## Calculated effective electron mass and minimum direct gap of crystals of space group R-3m

The effective electron mass and minimum direct gap in this table were calculated for 9 crystals of space group R-3m with PBEsol. The calculations were run in FLEUR. The crystal structures had been relaxed with r2SCAN before these calculations.

| crystal | electron mass (mₑ) | minimum direct gap (eV) |
|---|---|---|
| NaCuI2 | 0.392 | 1.519 |
| NaTlO2 | 0.226 | 0.759 |
| SrMgTe2 | 0.331 | 1.903 |
| Li2HCl | 0.458 | 3.868 |
| ZrGeO4 | 0.926 | 1.854 |
| NaCuBr2 | 0.245 | 1.198 |
| RbICl2 | 0.899 | 2.362 |
| NaCuCl2 | 0.331 | 1.477 |
| LiAgCl2 | 0.374 | 2.787 |

Crystals with a larger effective electron mass mostly also have a larger minimum direct gap. Not every pair follows the pattern. For ZrGeO4 and LiAgCl2, the effective electron masses are 0.926 mₑ and 0.374 mₑ, so ZrGeO4 has the larger effective electron mass, yet the minimum direct gaps are 1.854 eV and 2.787 eV, and the minimum direct gap of ZrGeO4 is the smaller one. Likewise, NaCuI2 has a larger effective electron mass than SrMgTe2 (0.392 mₑ and 0.331 mₑ), and yet the minimum direct gap of NaCuI2, 1.519 eV, is smaller than that of SrMgTe2, 1.903 eV. The 4 crystals that contain sodium have a mean minimum direct gap of 1.238 eV, and the others one of 2.555 eV.